# Manganese-doped crystals and their distance to the site's neighbours and substitution energy

Calculations with SevenNet 0.13.0 at the SevenNet-0 level furnish the distance to the site's neighbours and substitution energy of the 14 manganese-doped crystals collected in the following table.

\begin{tabular}{lrrrr}
\hline
crystal & crystal structure & defect & mean distance to neighbours (Å) & substitution energy (eV) \\
\hline
HfTa2C3 & I4/mmm & Mn-doped, cell of 30 atoms & 2.2345 & 3.1 \\
Hf2Ti2C3N & R-3m & Mn-doped, cell of 32 atoms & 2.1922 & 3.0 \\
Ti2NbAs2C & P3m1 & Mn-doped, cell of 24 atoms & 2.4319 & 1.3 \\
Al3NiPt & P3m1 & Mn-doped, cell of 30 atoms & 2.6248 & 1.0 \\
TiRu & CsCl type & Mn-doped, cell of 32 atoms & 2.6090 & 0.9 \\
CdTe & wurtzite & Mn-doped, cell of 36 atoms & 2.7578 & 0.7 \\
FeNi3 & Cu3Au type & Mn-doped, cell of 32 atoms & 2.5027 & 0.5 \\
RuP2 & Pnnm & Mn-doped, cell of 24 atoms & 2.3215 & 0.4 \\
CdSiP2 & I-42d & Mn-doped, cell of 40 atoms & 2.4394 & 0.2 \\
Ru & hcp & Mn-doped, cell of 36 atoms & 2.6536 & 0.0 \\
ReW6 & C2/m & Mn-doped, cell of 28 atoms & 2.6677 & 0.0 \\
Ni3Pt & Cu3Au type & Mn-doped, cell of 32 atoms & 2.6152 & -0.2 \\
Al & hcp & Mn-doped, cell of 48 atoms & 2.7774 & -0.9 \\
NiPt3 & Cu3Au type & Mn-doped, cell of 32 atoms & 2.7778 & -0.9 \\
\hline
\end{tabular}

In most cases, the crystal with the higher substitution energy of a given pair is the one with the smaller distance to the site's neighbours. The tendency does not hold for Mn-doped Al3NiPt and Mn-doped RuP2. Although the substitution energy of Mn-doped Al3NiPt is higher (1.0 eV as against 0.4 eV), its distance to the site's neighbours of 2.6248 Å is larger than the 2.3215 Å of Mn-doped RuP2. Those crystals that contain carbon, 3 in number, average 2.5 eV in substitution energy, whereas the rest average 0.2 eV.